### Calculated minimum direct gaps of crystals of 5 elements

This table gives minimum direct gaps for 11 crystals of 5 elements. Calculations done in VASP at the LDA level. Before these runs, all structures were relaxed with r2SCAN. Not computed: mean atomic mass. It is fixed by the formula.

| crystal | minimum direct gap (eV) | mean atomic mass (u) |
|---|---|---|
| BaSrZrGeO6 (F-43m) | 4.1 | 48.5 |
| BaZrHfSnO6 (I-4) | 2.7 | 62.2 |
| BaSrZrPbO6 (F-43m) | 2.5 | 61.9 |
| BaMgZrHfO6 (I-4) | 3.8 | 52.7 |
| CuAg2C3S3N3 (Cm) | 2.2 | 37.8 |
| CsRbPdBr5F (Imm2) | 0.7 | 82.6 |
| CsRbPdBr5Cl (Imm2) | 0.5 | 84.4 |
| Ba4Y2ScInSe10 (Cm) | 1.3 | 93.1 |
| CsRbPdIBr5 (Imm2) | 0.3 | 94.6 |
| Al2GaInSbP3 (P1) | 0.6 | 56.6 |
| Al3GaSb2AsP (Pm) | 0.7 | 62.5 |

Most crystals here follow one pattern. The higher the mean atomic mass, the smaller the minimum direct gap. A few break it. Not all pairs follow. For Ba4Y2ScInSe10, mean atomic mass is 93.1 u and minimum direct gap is 1.3 eV. For Al2GaInSbP3, mean atomic mass is 56.6 u and minimum direct gap is 0.6 eV. So the higher mean atomic mass comes with the larger minimum direct gap here. Average minimum direct gap: 3.3 eV over the 4 crystals that contain zirconium, 0.9 eV over all others. Minimum direct gap runs from 0.3 eV for CsRbPdIBr5 up to 4.1 eV for BaSrZrGeO6.